### Minimum optical phonon frequency, maximum zone-centre phonon frequency without LO shift and mean nearest-neighbour distance of crystals of four elements

The table lists the minimum optical phonon frequency, maximum zone-centre phonon frequency without LO shift and mean nearest-neighbour distance of 10 crystals of four elements, calculated with PET-OMat-S+D3(BJ) in UPET.

```
crystal       structure  min. optical phonon at Γ (cm⁻¹)  max. phonon at Γ, no LO shift (cm⁻¹)  mean nearest-neighbour distance (Å)
Hf2BrN2Cl           R3m                             87.0                                   619                                 2.34
Al2InBP4             Pm                             81.0                                   650                                 2.19
Ga3In2AsP4         Imm2                             54.1                                   360                                 2.43
MgCdSeS            P3m1                             46.5                                   339                                 2.49
ZnPbNCl            P3m1                             45.7                                   701                                 2.13
Zn2GaAgSe4        I-42m                             37.0                                   248                                 2.46
WMoTe2S2           P3m1                             30.9                                   426                                 2.52
BiSbSe2I2        Pmn2_1                             24.9                                   205                                 2.87
Cs3La3Si2Cl4         Cc                             23.3                                   304                                 3.04
Cd2HgTe2S          Imm2                             16.9                                   237                                 2.70
```

The maximum zone-centre phonon frequency without LO shift and the mean nearest-neighbour distance tend to move in opposite directions: a higher maximum zone-centre phonon frequency without LO shift usually goes with a smaller mean nearest-neighbour distance. WMoTe2S2 and Zn2GaAgSe4 go against this tendency. The maximum zone-centre phonon frequency without LO shift of WMoTe2S2 is higher (426 cm⁻¹ against 248 cm⁻¹), yet its mean nearest-neighbour distance is larger: 2.52 Å against 2.46 Å. The mean nearest-neighbour distance is largest for Cs3La3Si2Cl4 (3.04 Å) and smallest for ZnPbNCl (2.13 Å).